Computed volume per atom and density of crystals with the zinc-blende structure

For 15 crystals with the zinc-blende structure, volume per atom and density were computed with PBE+D3(BJ), using VASP 6.6.1, and are collected below. Mean atomic mass comes from the chemical formula, not from the calculations.

```
crystal	mean atomic mass (u)	volume per atom (Å³)	density (g/cm³)
CdTe	120	34.7	5.748
HgS	116	26.0	7.429
SnSe	99	38.2	4.297
CdSe	96	28.7	5.540
CuI	95	26.6	5.938
CdS	72	25.2	4.762
ZnSe	72	22.7	5.275
BeTe	68	21.8	5.208
ZnS	49	19.5	4.155
BeSe	44	16.7	4.372
MnS	43	14.9	4.848
CuO	40	11.3	5.829
MgS	28	22.2	2.106
BeS	21	14.0	2.441
SiC	20	10.3	3.242
```

At the top of the range sits SnSe, with a volume per atom of 38.2 Å³. SiC is at the bottom with 10.3 Å³. Set side by side, mean atomic mass and volume per atom mostly move in the same direction, a higher mean atomic mass going with a larger volume per atom.

An exception is BeSe against MgS. Its mean atomic mass is higher (44 u against 28 u), yet its volume per atom is smaller (16.7 Å³ against 22.2 Å³). One more exception: HgS has a higher mean atomic mass than CdSe (116 u against 96 u), and yet its volume per atom of 26.0 Å³ is smaller than CdSe's 28.7 Å³. The 3 crystals that contain cadmium have a mean volume per atom of 29.5 Å³, against 20.4 Å³ for the rest. Replacing one element by the next one down its group raises the volume per atom every time: ZnS 19.5 Å³, CdS 25.2 Å³, HgS 26.0 Å³.